### Crystals that contain bismuth, calculated volume per atom, minimum direct gap and effective electron mass

This section collects volume per atom, minimum direct gap and effective electron mass for 11 crystals that contain bismuth. All values are my own rev-vdW-DF2 results from VASP.

\begin{tabular}{lrrrr}
\hline
crystal & structure & volume per atom (Å³) & minimum direct gap (eV) & electron mass (mₑ) \\
\hline
Ca2TaBiO6 & Pmm2 & 16.5 & 2.03 & 2.33 \\
Hg3Bi2S2Cl8 & C2/m & 26.8 & 2.90 & 1.53 \\
ScSnBiTe4 & R3m & 32.2 & 0.69 & 0.94 \\
BiBr3 & P2\_1/c & 35.6 & 2.61 & 0.60 \\
MnBiS3 & C2/m & 21.6 & 0.65 & 0.57 \\
TaPb2BiO6 & Pmm2 & 17.0 & 1.61 & 0.54 \\
CuBiSeCl2 & Cmcm & 23.1 & 0.72 & 0.36 \\
AgBiPCl & R3m & 23.5 & 1.27 & 0.27 \\
Ba2Bi2Se5 & P-3m1 & 32.0 & 0.45 & 0.22 \\
Bi2TeSe2 & R-3m & 30.8 & 0.52 & 0.12 \\
BiSbTeSe2 & P2/m & 29.9 & 0.33 & 0.11 \\
\hline
\end{tabular}

I find the largest value of effective electron mass for Ca2TaBiO6, 2.33 mₑ, and the smallest for BiSbTeSe2, 0.11 mₑ. Crystals with a larger minimum direct gap mostly have a larger effective electron mass as well. The tendency does not hold for TaPb2BiO6 and ScSnBiTe4. Although TaPb2BiO6 has the larger minimum direct gap, 1.61 eV compared with 0.69 eV, its effective electron mass of 0.54 mₑ is smaller than the 0.94 mₑ of ScSnBiTe4. I see the same kind of exception when comparing AgBiPCl with MnBiS3. The minimum direct gap of AgBiPCl is larger, 1.27 eV against 0.65 eV, yet the effective electron mass of AgBiPCl is smaller, 0.27 mₑ against 0.57 mₑ for MnBiS3. The 4 crystals that contain selenium have a mean effective electron mass of 0.20 mₑ, against 0.97 mₑ for the others.

Whether all of these crystals can be made is not something these calculations show. Some of them exist only on paper.